# Table of crystals of space group P4mm that contain silver with their densities

The following table collects calculated densities for 9 crystals of space group P4mm that contain silver. We obtain them with PBE in VASP 6.6.1. The mean atomic mass in the table follows from the formula rather than from the calculations.

| crystal | density (g/cm³) | mean atomic mass (u) |
|---|---|---|
| Cd3CoAgPt3 | 13.2 | 136.16 |
| Al3CuAg3Pt | 8.7 | 82.90 |
| MnInNiAg | 8.6 | 84.08 |
| InAg | 8.5 | 111.34 |
| Al2NiCu2Ag | 7.1 | 57.94 |
| TiAlCoAg | 6.9 | 60.41 |
| BaYCuAgO5 | 6.3 | 53.07 |
| SrYCuAgO5 | 5.7 | 47.55 |
| Rb3K3Ag2O2 | 3.0 | 62.14 |

When we move to crystals whose mean atomic mass is higher, the density mostly becomes higher too. The tendency does not hold for InAg and Al3CuAg3Pt. Although InAg has a higher mean atomic mass (111.34 u against 82.90 u), its density is lower than that of Al3CuAg3Pt (8.5 g/cm³ against 8.7 g/cm³).